## Computed density and volume per atom for crystals with the rock-salt structure

For 7 crystals with the rock-salt structure, the density and volume per atom have been calculated with PBE, using VASP. The results are collected in the table below. The column for mean atomic mass requires no calculation, since it is determined by the formula.

```
crystal,density (g/cm³),volume per atom (Å³),mean atomic mass (u)
PbTe,7.86,35.39,167
TaPb,13.45,23.97,194
HgS,8.91,21.69,116
AgAu,12.15,20.83,152
BiC,10.79,17.01,110
BeOs,14.34,11.54,100
TaH,15.05,10.04,91
```

- A larger volume per atom is, for the most part, accompanied by a higher mean atomic mass.
- One departure from the trend concerns PbTe and TaPb. With a volume per atom of 35.39 Å³, PbTe lies above TaPb at 23.97 Å³, but its mean atomic mass, 167 u, is lower than that of TaPb, 194 u.
- The largest volume per atom in the table belongs to PbTe (35.39 Å³), the smallest to TaH (10.04 Å³).